**Values of maximum atomic spin moment and gap between filled and empty levels for point defects in crystals that contain lithium**

Values of maximum atomic spin moment and gap between filled and empty levels are given for 7 point defects in crystals that contain lithium. They were obtained from TPSS calculations run in VASP 6.6.1. Structures: relaxed with PBEsol prior to these calculations.

| crystal | crystal structure | defect | max. spin moment of an atom (μB) | gap between filled and empty levels (eV) |
|---|---|---|---|---|
| Li2NbBiO6 | R3 | Li vacancy (site 2 of 2), cell of 39 atoms | 0.16 | 0.00 |
| Li2ZrF6 | P-31m | Li vacancy, cell of 26 atoms | 0.08 | 0.00 |
| LiNbO3 | R3c | Ti-doped, cell of 40 atoms | 0.15 | 0.00 |
| LiTa2AgO6 | R3 | Ta vacancy (site 2 of 2), cell of 39 atoms | 0.35 | 0.00 |
| Li2MnF6 | P4_2/mnm | F vacancy (site 1 of 2), cell of 35 atoms | 3.54 | 0.90 |
| LiNbF6 | R-3 | 16.7% O | 0.73 | 1.00 |
| LiCl | Immm | Cl vacancy, +1.6% biaxial strain in the (110) plane, cell of 31 atoms | 0.01 | 1.22 |

No crystal in the table exceeds the F vacancy in Li2MnF6 in maximum atomic spin moment (3.54 μB), and none falls below the Cl vacancy in LiCl (0.01 μB). Sorting by gap between filled and empty levels does not bring the values of maximum atomic spin moment into any recognizable order. Averaged over the 3 crystals that contain fluorine, the maximum atomic spin moment is 1.45 μB. The average over the others is 0.17 μB.